**Table: mean nearest-neighbour distance, ionisation energy and band gap for films with (100) faces**

Below are calculated mean nearest-neighbour distance, ionisation energy and band gap for 15 films with (100) faces. The method throughout is r2SCAN, and the code is the unnamed code.

| crystal | crystal structure | film | mean nearest-neighbour distance (Å) | ionisation energy (eV) | band gap (eV) |
|---|---|---|---|---|---|
| BeCdSn2P4(100) | I-4 | 14.2 Å | 2.3186 | 4.9 | 0.18 |
| CdSn4Se5(100) | I4/m | 9.3 Å | 2.7334 | 4.6 | 0.72 |
| Al2In2S5O(100) | C2 | 18.1 Å | 2.2253 | 5.9 | 1.32 |
| BaZn2P2(100) | I4/mmm | 4.0 Å | 2.4728 | 3.6 | 1.55 |
| Cd4HgTe4Se(100) | Imm2 | 6.8 Å | 2.7289 | 5.5 | 1.65 |
| Sc3GaN4(100) | I4/mmm | 4.5 Å | 2.1021 | 3.8 | 1.67 |
| LaAgSO(100) | P4/nmm | 4.1 Å | 2.3829 | 4.9 | 1.73 |
| Cu2SiS3(100) | Cmc2_1 | 16.2 Å | 2.1627 | 5.2 | 1.75 |
| CdHg2Se2S(100) | Cmc2_1 | 6.4 Å | 2.5682 | 6.1 | 1.81 |
| Sr2TiO4(100) | I4/mmm | 9.7 Å | 2.0930 | 4.1 | 2.17 |
| TiO2(100) | P2_1/c | 9.4 Å | 1.8635 | 7.9 | 2.71 |
| BAsO4(100) | I-4 | 6.9 Å | 1.4878 | 7.4 | 4.07 |
| ZrGeO4(100) | C2/m | 5.6 Å | 1.8711 | 6.8 | 4.20 |
| LiGeBO4(100) | I-4 | 11.3 Å | 1.5705 | 7.5 | 4.25 |
| Sc2O3(100) | C2/m | 5.6 Å | 2.0276 | 6.6 | 4.35 |

Of all the entries, Sc2O3(100) has the largest band gap, at 4.35 eV, and BeCdSn2P4(100) has the smallest, at 0.18 eV. Crystals with a larger mean nearest-neighbour distance tend to have a smaller band gap, though this is a tendency and not a strict rule.

For Cd4HgTe4Se(100) and BeCdSn2P4(100) the rule breaks down. The mean nearest-neighbour distance is 2.7289 Å for Cd4HgTe4Se(100) and 2.3186 Å for BeCdSn2P4(100), while the band gap is 1.65 eV for Cd4HgTe4Se(100) and 0.18 eV for BeCdSn2P4(100), so the band gap of Cd4HgTe4Se(100) is larger. Another case is CdHg2Se2S(100) against Al2In2S5O(100). With 2.5682 Å, CdHg2Se2S(100) has a larger mean nearest-neighbour distance than Al2In2S5O(100) with 2.2253 Å, and still the band gap of CdHg2Se2S(100), 1.81 eV, is larger than that of Al2In2S5O(100), 1.32 eV. Split the table in two: the 8 crystals that contain oxygen average 3.10 eV in band gap, and the rest average 1.33 eV.